## Computed density and volume per atom of selected crystals that contain indium

Below are the density and volume per atom of 10 crystals that contain indium. They were calculated, not measured. The method was GFN1-xTB, and the program was tblite. Unlike the other columns, the mean atomic mass is fixed by the formula.

\begin{tabular}{lrrr}
\hline
crystal & density (g/cm³) & volume per atom (Å³) & mean atomic mass (u) \\
\hline
In3BAs4 (R3m) & 5.680 & 23.934 & 82 \\
In5SbAs4 (Cm) & 5.641 & 29.306 & 100 \\
Ga2InAs2P (P3m1) & 5.005 & 24.061 & 73 \\
GaIn5AsP5 (Pmm2) & 4.669 & 25.894 & 73 \\
Al3In3SbAs2P3 (Pm) & 4.490 & 24.346 & 66 \\
AlGa2In3P6 (Cm) & 4.026 & 23.947 & 58 \\
AlGaIn2P4 (Pm) & 3.914 & 23.878 & 56 \\
InB4P5 (Cm) & 3.635 & 14.296 & 31 \\
AlInP2 (Pmc2\_1) & 3.564 & 23.735 & 51 \\
Al2GaInP4 (I-42m) & 3.320 & 22.658 & 45 \\
\hline
\end{tabular}

The table shows a tendency. A higher mean atomic mass usually comes with a larger volume per atom. An exception appears with In3BAs4 and Al3In3SbAs2P3. With 82 u, In3BAs4 has the higher mean atomic mass, while Al3In3SbAs2P3 has 66 u. The volume per atom of In3BAs4, 23.934 Å³, is smaller than the 24.346 Å³ of Al3In3SbAs2P3. Split the table into the 5 crystals that contain arsenic and the others. The mean volume per atom is 25.508 Å³ in the first group. It is 21.703 Å³ in the second. Sorted by volume per atom, the table starts with InB4P5 at 14.296 Å³. It ends with In5SbAs4 at 29.306 Å³.